# Comparing distance to the site's neighbours and substitution energy across selenium-doped crystals that contain bromine

The distance to the site's neighbours and substitution energy shown below were not measured but calculated, with PET-OMat-S in UPET 0.3.1, for 13 selenium-doped crystals that contain bromine.

<table>
<tr><th>crystal</th><th>crystal structure</th><th>defect</th><th>mean distance to neighbours (Å)</th><th>substitution energy (eV)</th></tr>
<tr><td>CsBr</td><td>I4/mmm</td><td>Se-doped, −1.5% biaxial strain in the (001) plane, cell of 32 atoms</td><td>3.588</td><td>2.66</td></tr>
<tr><td>Cs2IBr</td><td>I4/mmm</td><td>Se-doped, −0.8% biaxial strain in the (001) plane, cell of 32 atoms</td><td>3.796</td><td>2.50</td></tr>
<tr><td>Li4BrCl3</td><td>Cmmm</td><td>Se-doped, cell of 32 atoms</td><td>2.567</td><td>2.37</td></tr>
<tr><td>Li2BrCl</td><td>Imma</td><td>Se-doped, cell of 32 atoms</td><td>2.609</td><td>2.34</td></tr>
<tr><td>Ca2CuBr2O2</td><td>–</td><td>Se-doped, sheet, cell of 28 atoms</td><td>2.876</td><td>2.02</td></tr>
<tr><td>Na6BrClO2</td><td>Fm-3m</td><td>Se-doped, cell of 40 atoms</td><td>3.112</td><td>1.33</td></tr>
<tr><td>RbSn2AsBr2</td><td>P-6m2</td><td>Se-doped, cell of 24 atoms</td><td>3.286</td><td>0.96</td></tr>
<tr><td>AuBr</td><td>Fddd</td><td>Se-doped, +2% biaxial strain in the (110) plane, cell of 32 atoms</td><td>2.372</td><td>0.94</td></tr>
<tr><td>YBe2BrN2</td><td>P-6m2</td><td>Se-doped, cell of 24 atoms</td><td>2.255</td><td>0.72</td></tr>
<tr><td>Ge2PBr</td><td>–</td><td>Se-doped, sheet, cell of 32 atoms</td><td>2.472</td><td>0.57</td></tr>
<tr><td>LiCrPBr</td><td>P3m1</td><td>Se-doped, cell of 36 atoms</td><td>2.654</td><td>0.35</td></tr>
<tr><td>MoAsBr</td><td>–</td><td>Se-doped, sheet, cell of 36 atoms</td><td>2.512</td><td>−0.56</td></tr>
<tr><td>LiBrO4</td><td>–</td><td>Se-doped, sheet, cell of 24 atoms</td><td>1.674</td><td>−2.89</td></tr>
</table>

If we sort the table by substitution energy, Se-doped CsBr comes out on top with 2.66 eV, and Se-doped LiBrO4 sits at the bottom with −2.89 eV. As a rule of thumb for this table, a larger distance to the site's neighbours mostly comes with a higher substitution energy, even if not every pair of crystals follows it. An exception can be found in Se-doped RbSn2AsBr2 and Se-doped Li4BrCl3. With 3.286 Å, Se-doped RbSn2AsBr2 has a larger distance to the site's neighbours than Se-doped Li4BrCl3 with 2.567 Å, yet its substitution energy (0.96 eV) is lower than the substitution energy of Se-doped Li4BrCl3 (2.37 eV).

All defects here are neutral, and their energies refer to atoms exchanged with the pure elements.